Calculated with Stillinger-Weber in LAMMPS, the Young's modulus and density of 6 crystals that contain zinc are collected in the table below. Mean atomic masses in the table follow directly from the formulas and are not results of the calculations.

\begin{tabular}{lrrr}
\hline
crystal & mean atomic mass (u) & Young's modulus (GPa) & density (g/cm³) \\
\hline
Zn4Te2SeS (C2) & 78.47 & 87 & 5.2 \\
Zn5Cd5Se8S2 (Cm) & 79.24 & 82 & 5.4 \\
Zn4Te3Se (Pmm2) & 90.41 & 68 & 5.6 \\
ZnCd4Se5 (Cm) & 90.99 & 78 & 5.7 \\
Zn2Hg4Te3S3 (Pm) & 117.67 & 54 & 7.2 \\
Zn2Hg3Te4Se (Imm2) & 132.19 & 46 & 7.2 \\
\hline
\end{tabular}

Taken over the whole table, a lower Young's modulus is mostly found together with a higher mean atomic mass. An exception is ZnCd4Se5 against Zn4Te3Se: ZnCd4Se5 has the higher mean atomic mass of the two (90.99 u against 90.41 u), yet its Young's modulus of 78 GPa is higher than that of Zn4Te3Se (68 GPa). The Young's modulus ranges from 46 GPa for Zn2Hg3Te4Se to 87 GPa for Zn4Te2SeS.